Computed lattice parameter a, bulk modulus and Young's modulus for crystals of space group Pmm2 that contain nitrogen

The table lists the calculated lattice parameter a, bulk modulus and Young's modulus of 7 crystals of space group Pmm2 that contain nitrogen, obtained with GFN1-xTB in tblite 0.8.0.

| crystal | a (Å) | bulk modulus (GPa) | Young's modulus (GPa) |
|---|---|---|---|
| B4PN3 | 2.748 | 293.31 | 585 |
| HfTi3C2N2 | 3.078 | 219.78 | 305 |
| B4P3N | 3.089 | 188.95 | 358 |
| Ga3InSbN3 | 3.307 | 93.74 | 102 |
| Al4As3N | 3.822 | 69.30 | 79 |
| Al3Ga3P5N | 3.888 | 72.03 | 96 |
| Al3Ga3As5N | 3.914 | 66.07 | 74 |

As a tendency, a higher bulk modulus is found together with a higher Young's modulus. Against this tendency, B4P3N has a higher Young's modulus than HfTi3C2N2 (358 GPa and 305 GPa) and still a lower bulk modulus (188.95 GPa and 219.78 GPa). The mean Young's modulus is 83 GPa for the 3 crystals that contain aluminium and 338 GPa for the others.